The table below lists the maximum atomic spin moment and band gap on the k-point mesh of 13 crystals of space group P2_1/c that contain oxygen, calculated with r2SCAN in VASP. Structural relaxation preceded the calculations and was done with PBE+U. A gap below 0.1 eV counts as zero. From the formula alone follows the mean atomic mass, so this column is not a calculated result.

```
crystal     max. spin moment of an atom (μB)  gap on the k-point mesh (eV)  mean atomic mass (u)
La2FeIrO6                                4.0                           0.7                    62
CoTeO4                                   2.7                           0.2                    42
Rb3MnO3                                  3.5                           1.7                    51
NiPt2P2O10                               1.7                           0.7                    45
LiV3O2F6                                 1.9                           0.3                    25
CoRu2P2O10                               2.7                           0.0                    32
V2Fe2Sb2O9                               4.1                           0.5                    40
Ca2MnReO6                                4.4                           0.0                    42
LiFe3O2F6                                4.2                           1.6                    27
Li3CrAl2O6                               2.9                           2.1                    19
MnTeO3F                                  3.8                           0.5                    42
V3Sb2O8                                  2.4                           0.6                    40
La2VNiO6                                 1.6                           0.6                    48
```

No clear connection between mean atomic mass and band gap on the k-point mesh appears in these data.

A calculated result does not mean that a crystal can be made. Some entries here exist only on paper.